For 8 films with (11-20) faces that contain bismuth, the table gives surface energy and work function as calculated with r2SCAN in VASP.

\begin{tabular}{lrrrr}
\hline
crystal & crystal structure & film & surface energy (J/m²) & work function (eV) \\
\hline
Hf4BiAsP2(11-20) & P-6m2 & 9.3 Å & 1.643 & 4.0 \\
Sc2BiP(11-20) & P6\_3/mmc & 9.4 Å & 1.178 & 4.2 \\
AgPtBi2(11-20) & P-3m1 & 8.9 Å & 0.670 & 4.4 \\
NiBi(11-20) & NiAs type & 8.2 Å & 0.817 & 4.4 \\
InNi3Bi(11-20) & P-6m2 & 6.4 Å & 0.927 & 4.4 \\
AgSnBi(11-20) & R-3m & 9.0 Å & 0.526 & 4.5 \\
CuAuSnBi(11-20) & P3m1 & 8.7 Å & 0.617 & 4.5 \\
Ni2BiAs(11-20) & P-6m2 & 7.6 Å & 0.805 & 4.6 \\
\hline
\end{tabular}

The largest work function in the table belongs to Ni2BiAs(11-20), 4.6 eV, the smallest to Hf4BiAsP2(11-20), 4.0 eV. In most cases, the crystals with the larger work function have the lower surface energy. One exception is Ni2BiAs(11-20). Its work function is larger than that of AgSnBi(11-20), 4.6 eV against 4.5 eV, but its surface energy is higher, 0.805 J/m² against 0.526 J/m².